For 12 point defects in crystals that contain germanium, the maximum gap near the Fermi level and maximum atomic spin moment were calculated with AM05 in SIESTA, and the table gathers the results. These calculations start from structures that had already been relaxed with PBEsol.

| crystal | crystal structure | defect | max. gap near the Fermi level (eV) | max. spin moment of an atom (μB) |
|---|---|---|---|---|
| Ge3N4 | P6_3/m | Ge vacancy, cell of 27 atoms | 1.3 | 0.982 |
| Li4GeO4 | Cmcm | Ge vacancy, cell of 35 atoms | 3.5 | 0.913 |
| Si4GeSnN8 | Pm | Si vacancy (site 1 of 4), cell of 27 atoms | 2.0 | 0.894 |
| SiGeO4 | Cmmm | 12.5% N, +2% biaxial strain in the (001) plane | 1.1 | 0.800 |
| Ge2SiN4 | P2_1/m | Ge vacancy (site 2 of 2), cell of 27 atoms | 2.4 | 0.768 |
| ZrHfTiGeO8 | I-4 | Nb-doped, cell of 48 atoms | 3.0 | 0.727 |
| SiGe2SnO8 | Cmmm | Ge vacancy, cell of 23 atoms | 1.7 | 0.537 |
| Si3Ge3N8 | Pm | 6.25% Se | 1.5 | 0.304 |
| MgZnGe2O6 | R3 | Zn vacancy, cell of 39 atoms | 3.1 | 0.235 |
| ZnGeO3 | R-3 | Zn vacancy, cell of 39 atoms | 2.6 | 0.169 |
| ZrHfGeSnO8 | I-4 | Al-doped, cell of 48 atoms | 3.5 | 0.112 |
| SiGe | zinc blende | Si vacancy, cell of 53 atoms | 0.2 | 0.003 |

There is no obvious trend linking maximum atomic spin moment to maximum gap near the Fermi level among these crystals. No other crystal in the table reaches the maximum atomic spin moment of the Ge vacancy in Ge3N4, 0.982 μB, and none falls below that of the Si vacancy in SiGe, 0.003 μB.